# Films with (100) faces: surface energy and mean nearest-neighbour distance

For 19 films with (100) faces, we calculated surface energy and mean nearest-neighbour distance with PET-OMAD-S, using UPET 0.3.1. The results are given in the following table.

\begin{tabular}{lrrrr}
\hline
crystal & crystal structure & film & surface energy (J/m²) & mean nearest-neighbour distance (Å) \\
\hline
WP2(100) & C2/m & 11.1 Å & 1.70 & 2.397 \\
CuAsS(100) & Pnma & 22.9 Å & 0.43 & 2.251 \\
SrPd2As2(100) & P4/nmm & 4.5 Å & 0.70 & 2.575 \\
Cu3Sn(100) & Pmmn & 4.3 Å & 1.02 & 2.558 \\
MgCd4Se4S(100) & Imm2 & 6.4 Å & 0.41 & 2.539 \\
Nb2AsP(100) & Pmm2 & 15.2 Å & 2.38 & 2.519 \\
IrW(100) & Pmma & 11.1 Å & 2.84 & 2.661 \\
PtIrSi2(100) & Pmn2\_1 & 3.5 Å & 1.62 & 2.379 \\
Zn5TeSe2S2(100) & Imm2 & 4.0 Å & 0.33 & 2.321 \\
Re2SiGe(100) & P2\_1 & 14.5 Å & 2.12 & 2.447 \\
IrSi(100) & Pnma & 13.9 Å & 2.76 & 2.393 \\
Al4CuRh(100) & I422 & 9.0 Å & 1.67 & 2.484 \\
Al2O3(100) & C2/m & 5.7 Å & 0.69 & 1.789 \\
AlAg8(100) & I4/mmm & 8.5 Å & 1.23 & 2.761 \\
Ag3Sn(100) & Pmmn & 4.8 Å & 0.75 & 2.898 \\
NaZnSb(100) & P4/nmm & 8.9 Å & 0.41 & 2.803 \\
PdSi(100) & Pnma & 11.2 Å & 1.67 & 2.409 \\
AlPO4(100) & I-4 & 10.1 Å & 1.04 & 1.581 \\
Al2Ru(100) & I4/mmm & 9.4 Å & 2.52 & 2.542 \\
\hline
\end{tabular}

For these crystals, knowing the surface energy says little about the mean nearest-neighbour distance. The mean surface energy is 1.19 J/m² for the crystals outside the group of 3 that contain iridium, and 2.41 J/m² within that group. The surface energy is almost equal for Cu3Sn(100) (1.02 J/m²) and AlPO4(100) (1.04 J/m²), whereas the mean nearest-neighbour distance is 2.558 Å for the former and 1.581 Å for the latter. The highest surface energy in the table belongs to IrW(100), at 2.84 J/m², and the lowest to Zn5TeSe2S2(100), at 0.33 J/m².